### Crystals of space group P-6m2 that contain nitrogen: calculated Debye temperature and volume per atom

Listed below are 13 crystals of space group P-6m2 that contain nitrogen together with their Debye temperature and volume per atom. These quantities were computed at the r2SCAN level, and the unnamed code was used for all calculations.

| crystal | elastic Debye temperature (K) | volume per atom (Å³) |
|---|---|---|
| Sc2GaN3 | 593 | 12.610 |
| ZrHf3N4 | 545 | 11.725 |
| Zr3MoN4 | 602 | 11.490 |
| Zr2TiNbN4 | 679 | 11.041 |
| HfTaNb2N4 | 623 | 10.851 |
| TiNb2CN2 | 713 | 10.718 |
| Ta2MoN3 | 597 | 10.563 |
| Nb3MoN4 | 716 | 10.499 |
| HfMo3N4 | 570 | 10.412 |
| TiNbN2 | 785 | 10.291 |
| WMo3N4 | 712 | 10.011 |
| WN2 | 689 | 9.516 |
| CrMoCN | 889 | 9.138 |

The largest volume per atom in the table is found for Sc2GaN3 (12.610 Å³), and the smallest for CrMoCN (9.138 Å³). A tendency for the Debye temperature to be lower in crystals whose volume per atom is larger can be seen in the table. A deviation is observed for Zr2TiNbN4 compared with HfMo3N4. Its volume per atom is larger (11.041 Å³ against 10.412 Å³), but its Debye temperature (679 K) is higher than that of HfMo3N4 (570 K). A similar volume per atom does not imply a similar Debye temperature, as shown by HfMo3N4 (10.412 Å³, 570 K) and TiNbN2 (10.291 Å³, 785 K). It should be kept in mind that such calculations give no indication of whether every one of these crystals can be synthesized. Some are known only on paper.